Calculated density, mean nearest-neighbour distance and minimum direct gap of crystals that contain titanium

We consider here 7 crystals that contain titanium, whose density, mean nearest-neighbour distance and minimum direct gap were computed with r2SCAN in VASP and are listed in the table that follows. The mean atomic mass depends only on the formula and is therefore not a calculated quantity.

```
crystal      structure  density (g/cm³)  mean nearest-neighbour distance (Å)  mean atomic mass (u)  minimum direct gap (eV)
Ba2HfTiO6         Pmm2              7.2                                2.143                 59.70                     3.07
Ba4Ti5PbO15     P4/mmm              6.5                                2.153                 49.43                     2.31
ZrHfTi2O8         Imm2              5.9                                1.972                 41.12                     2.91
RbYTiO4           I4mm              4.3                                2.152                 40.89                     3.03
Ba2TiSi2O8        P4bm              4.4                                1.790                 38.98                     4.48
SrTiO3            Amm2              5.1                                2.097                 36.70                     2.68
TiSiO4          Cmc2_1              1.9                                1.649                 23.32                     4.56
```

There is a general tendency for the minimum direct gap to be smaller in those crystals whose mean nearest-neighbour distance is larger. Compare Ba2HfTiO6 with ZrHfTi2O8: the mean nearest-neighbour distance is larger for Ba2HfTiO6 (2.143 Å, against 1.972 Å), whereas the minimum direct gap is larger (3.07 eV, against 2.91 eV). A similar departure is seen for RbYTiO4 relative to SrTiO3: with a mean nearest-neighbour distance of 2.152 Å against 2.097 Å, RbYTiO4 has the larger value, and yet its minimum direct gap is larger, 3.03 eV compared with 2.68 eV for SrTiO3. The minimum direct gap is largest for TiSiO4, with 4.56 eV, and smallest for Ba4Ti5PbO15, with 2.31 eV.